Below are the band gaps of 9 crystals that contain sulfur, as calculated using GLLB-SC in GPAW. Relaxed structures from PBEsol served as the starting point for these calculations. Unlike the other columns, the mean atomic mass is fixed by the formula and not calculated.

| crystal | structure | mean atomic mass (u) | band gap (eV) |
|---|---|---|---|
| CuSbS2 | Pnma | 62.36 | 1.6 |
| FeAsS | P2_1/c | 54.28 | 1.2 |
| Mg3Cd3TeS5 | P3m1 | 58.17 | 1.0 |
| SiGeS4 | I-4 | 38.16 | 3.9 |
| SiS2 | Cc | 30.74 | 4.7 |
| KS | P-62m | 35.58 | 3.3 |
| MgPb4SeS4 | Cm | 106.03 | 1.3 |
| AlCd2AgS4 | Pmn2_1 | 60.99 | 3.0 |
| Na3SbS4 | I-43m | 39.87 | 3.5 |

The band gap ranges from 1.0 eV for Mg3Cd3TeS5 to 4.7 eV for SiS2. A larger band gap tends to go with a lower mean atomic mass, although not in every case. CuSbS2 and FeAsS are an exception: the band gap of CuSbS2 is larger (1.6 eV against 1.2 eV), but its mean atomic mass of 62.36 u is higher than that of FeAsS (54.28 u). MgPb4SeS4 and Mg3Cd3TeS5 should be flagged as well. In spite of the larger band gap of MgPb4SeS4 (1.3 eV, compared with 1.0 eV for Mg3Cd3TeS5), the mean atomic mass of MgPb4SeS4 is higher, at 106.03 u against 58.17 u.